This table presents the density and lattice parameter a of 13 crystals with the cubic perovskite structure. The values were computed with PBE using CP2K 2026.2. The mean atomic mass is obtained from the formula, not from the computational results.

| crystal | density (g/cm³) | a (Å) | mean atomic mass (u) |
|---|---|---|---|
| CsSnBr3 | 3.9 | 5.95 | 98.3 |
| CsCaBr3 | 3.6 | 5.78 | 82.5 |
| BaPbO3 | 7.7 | 4.40 | 78.5 |
| BaTaO3 | 8.7 | 4.12 | 73.3 |
| RbWO3 | 8.3 | 3.99 | 63.5 |
| AlBiO3 | 8.6 | 3.80 | 56.8 |
| BaMoO3 | 6.8 | 4.09 | 56.3 |
| KTaO3 | 6.9 | 4.00 | 53.6 |
| LiTaO3 | 6.4 | 3.93 | 47.2 |
| TiSnO3 | 5.8 | 3.95 | 42.9 |
| BaCuH3 | 5.6 | 3.94 | 40.8 |
| MgSnO3 | 4.8 | 4.05 | 38.2 |
| AlInO3 | 6.1 | 3.72 | 38.0 |

Of all the entries, CsSnBr3 shows the largest lattice parameter a (5.95 Å) and AlInO3 the smallest (3.72 Å). As a rule, those crystals whose mean atomic mass is higher also have a lattice parameter a that is larger.

An exception is AlBiO3 compared with MgSnO3. Its mean atomic mass is higher: 56.8 u versus 38.2 u. Its lattice parameter a is smaller: 3.80 Å versus 4.05 Å. Averaged over the 10 crystals that contain oxygen, the lattice parameter a is 4.00 Å. For the remaining crystals the average is 5.22 Å.

PBE usually gives volumes slightly larger than measured, and therefore densities slightly too low.